This table covers 15 films with (10-10) faces. Their electron affinity, ionisation energy and band gap were obtained from calculations with PBEsol in SIESTA.

| crystal | crystal structure | film | electron affinity (eV) | ionisation energy (eV) | band gap (eV) |
|---|---|---|---|---|---|
| Cs3BrCl2(10-10) | P-3m1 | 8.6 Å | 1.0 | 4.831 | 3.844 |
| BaCl2(10-10) | P-62m | 13.8 Å | 1.8 | 6.588 | 4.824 |
| Sr2MgH5Cl(10-10) | – | 9 Å, Cl at the surface | 1.8 | 3.830 | 2.050 |
| KMgSb(10-10) | P6_3mc | 4.2 Å | 2.0 | 2.942 | 0.990 |
| MgO(10-10) | wurtzite | 17.2 Å | 2.3 | 5.198 | 2.857 |
| Sr2MgH5I(10-10) | – | 9 Å, I at the surface | 3.2 | 4.928 | 1.763 |
| ZnS(10-10) | wurtzite | 6.6 Å | 3.3 | 6.093 | 2.757 |
| GaAs(10-10) | wurtzite | 3.4 Å | 3.4 | 5.223 | 1.839 |
| LaCl3(10-10) | P6_3/m | 13.2 Å | 3.7 | 7.451 | 3.784 |
| HgTe(10-10) | P3_221 | 13.0 Å | 3.7 | 4.712 | 1.026 |
| InAs(10-10) | wurtzite | 14.9 Å | 4.3 | 4.813 | 0.528 |
| ZnO(10-10) | wurtzite | 14.2 Å | 4.7 | 5.750 | 1.012 |
| InN(10-10) | – | 12 Å, In at the surface | 4.8 | 5.070 | 0.312 |
| MgCd2O3(10-10) | P-3m1 | 5.6 Å | 4.9 | 5.666 | 0.721 |
| GaIn3N4(10-10) | – | 12 Å, Ga at the surface | 5.0 | 5.431 | 0.440 |

A larger band gap tends to go with a smaller electron affinity, although not in every case. One departure from the trend concerns LaCl3(10-10) and KMgSb(10-10). The band gap is 3.784 eV for LaCl3(10-10) and 0.990 eV for KMgSb(10-10), while the electron affinity is 3.7 eV and 2.0 eV respectively, so the electron affinity of LaCl3(10-10) is larger.

Among the crystals listed, GaIn3N4(10-10) has the largest electron affinity, at 5.0 eV, and Cs3BrCl2(10-10) the smallest electron affinity, at 1.0 eV. Averaged over the 3 crystals that contain indium, the electron affinity is 4.7 eV, compared with 3.0 eV for the remaining entries. A close match in band gap between Cs3BrCl2(10-10) (3.844 eV) and LaCl3(10-10) (3.784 eV) does not extend to the electron affinity, which is 1.0 eV and 3.7 eV respectively.